For 10 crystals of space group P4/mmm, the table gives the volume per atom and density. These are calculated values, obtained with optB88-vdW+U in VASP 6.6.1. The mean atomic mass is not a result of the calculations. It follows directly from the formula of each crystal.

| crystal | mean atomic mass (u) | volume per atom (Å³) | density (g/cm³) |
|---|---|---|---|
| Sr2ZrSnO6 | 48.12 | 14.077 | 5.7 |
| CeSnO4 | 53.80 | 12.707 | 7.0 |
| Ba2SnPbO6 | 69.66 | 15.497 | 7.5 |
| KSrZr2O6 | 40.52 | 14.589 | 4.6 |
| KSrNb2O6 | 40.85 | 13.101 | 5.2 |
| Sr2TiSnO6 | 43.78 | 13.037 | 5.6 |
| KSrHf2O6 | 57.97 | 14.186 | 6.8 |
| Ba2HfPbO6 | 75.63 | 15.479 | 8.1 |
| KSrTi2O6 | 31.84 | 12.382 | 4.3 |
| Sr2NbSnO6 | 48.29 | 13.856 | 5.8 |

Of all the crystals in the table, Ba2HfPbO6 has the highest density, 8.1 g/cm³, and KSrTi2O6 the lowest, 4.3 g/cm³. If we compare two crystals, the one with the higher density will in most cases also have the higher mean atomic mass. CeSnO4 and KSrHf2O6 go against the tendency. Although the density of CeSnO4 is higher (7.0 g/cm³ versus 6.8 g/cm³), its mean atomic mass is lower than that of KSrHf2O6 (53.80 u versus 57.97 u). One might expect KSrHf2O6 to be denser than CeSnO4, since its atoms are heavier. Each atom, however, occupies more room (14.186 Å³ compared with 12.707 Å³), and this is why KSrHf2O6 ends up less dense. Averaged over the 7 crystals that contain strontium, the density is 5.4 g/cm³, compared with 7.5 g/cm³ for the remaining crystals.